Debye temperature, formation energy and bulk modulus across crystals that contain magnesium

The table lists the Debye temperature, formation energy and bulk modulus of 14 crystals that contain magnesium, calculated with SevenNet-l3i5+D3(BJ) in SevenNet 0.13.0. Mean atomic mass comes from the formula, not from the calculations.

\begin{tabular}{lrrrrr}
\hline
crystal & structure & elastic Debye temperature (K) & mean atomic mass (u) & formation energy (eV/atom) & bulk modulus (GPa) \\
\hline
Mg4Al6SO12 & I-43m & 552.2 & 21.0 & -2.85 & 98 \\
Mg4ZnO5 & R-3m & 737.1 & 24.3 & -2.54 & 154 \\
Mg4CdO5 & Immm & 662.9 & 29.0 & -2.43 & 155 \\
Mg2AlGa3O8 & R-3m & 613.9 & 29.5 & -2.42 & 173 \\
MgZn4CdO6 & Cm & 357.3 & 41.2 & -1.57 & 127 \\
Mg7Se2S5 & I-4m2 & 305.0 & 34.9 & -1.42 & 57 \\
MgCd4O5 & R3m & 242.7 & 55.4 & -1.31 & 105 \\
Mg4Si3GeN8 & P1 & 787.0 & 22.9 & -1.18 & 172 \\
Mg5Zn3TeSeS6 & Cm & 270.1 & 44.8 & -1.13 & 59 \\
Mg4TeSe3 & Cm & 236.4 & 57.7 & -1.11 & 44 \\
Mg2SiGeN4 & Pc & 723.2 & 25.7 & -1.03 & 165 \\
Mg2Zn6TeSeS6 & Cm & 271.9 & 52.5 & -0.88 & 65 \\
MgHgS2 & P3m1 & 200.6 & 72.3 & -0.83 & 54 \\
MgHgSe2 & P6\_3mc & 168.0 & 95.7 & -0.67 & 45 \\
\hline
\end{tabular}

Where the Debye temperature is higher, the bulk modulus is mostly higher as well. One exception: Mg4ZnO5 has a higher Debye temperature than Mg2AlGa3O8 (737.1 K against 613.9 K), while its bulk modulus is lower (154 GPa against 173 GPa). Mg2AlGa3O8 has the highest bulk modulus in the table (173 GPa), and Mg4TeSe3 has the lowest (44 GPa).